## Computed values of static permittivity, electronic permittivity, bulk modulus and elastic constant C33 for crystals of space group P4/nmm

Listed below are the static permittivity, electronic permittivity, bulk modulus and elastic constant C33 of 6 crystals of space group P4/nmm. None of the values is taken from experiment: each was calculated with PBE, with VASP used for the runs.

```
crystal  static relative permittivity  electronic relative permittivity  bulk modulus (GPa)  C33 (GPa)
NaLiTe                          11.17                               5.2               23.66       39.9
NbAsO5                          14.24                               4.3               78.32       69.2
LiBeP                           15.23                               8.3               63.11      114.3
LiBeAs                          16.18                               9.3               54.55       94.9
TaAsO5                          17.58                               4.4              120.60      152.5
BaZnNF                          35.11                               5.7               70.20      140.9
```

The highest elastic constant C33 in the table is found for TaAsO5, at 152.5 GPa, and the lowest elastic constant C33 for NaLiTe, at 39.9 GPa. Crystals with a higher static permittivity are generally found to have a higher elastic constant C33 as well, although the trend is not followed in every case. If LiBeAs is compared with LiBeP, the tendency is seen to be reversed. The static permittivity of LiBeAs (16.18) is higher than that of LiBeP (15.23), whereas its elastic constant C33 (94.9 GPa) is lower than that of LiBeP (114.3 GPa). A mean elastic constant C33 of 83.0 GPa is obtained for the 3 crystals that contain lithium, and one of 120.9 GPa for the rest.